## Fermi velocity, maximum atomic spin moment and degree of spin polarisation near the Fermi level of crystals that contain cobalt

For 8 crystals that contain cobalt, the table gives the Fermi velocity, maximum atomic spin moment and degree of spin polarisation near the Fermi level. The calculations used LDA as implemented in GPAW 26.7.0. Before these calculations, the structures were relaxed with PBEsol.

| crystal | mean Fermi velocity (×10⁵ m/s) | max. spin moment of an atom (μB) | degree of spin polarisation (%) |
|---|---|---|---|
| Mn2CoGe (F-43m) | 1.27 | 2.47 | 92.7 |
| CoAg (WC type) | 2.74 | 1.68 | 76.0 |
| CoNiPt2 (P3m1) | 3.16 | 1.88 | 64.1 |
| CoPt (WC type) | 3.60 | 1.86 | 63.6 |
| Co2Pt (CdI2 type) | 4.02 | 1.74 | 57.4 |
| Ca2CoAg (P4/mmm) | 2.48 | 0.76 | 56.9 |
| MnCoNiPd (Pmm2) | 2.05 | 2.99 | 16.4 |
| Co2CuRu (C2/m) | 2.11 | 0.70 | 7.5 |

Co2Pt has the highest Fermi velocity, at 4.02 ×10⁵ m/s, and Mn2CoGe the lowest, at 1.27 ×10⁵ m/s. In this set, the Fermi velocity does not follow the maximum atomic spin moment in any clear way. The 3 crystals that contain platinum have a mean Fermi velocity of 3.59 ×10⁵ m/s. The others have a mean of 2.13 ×10⁵ m/s.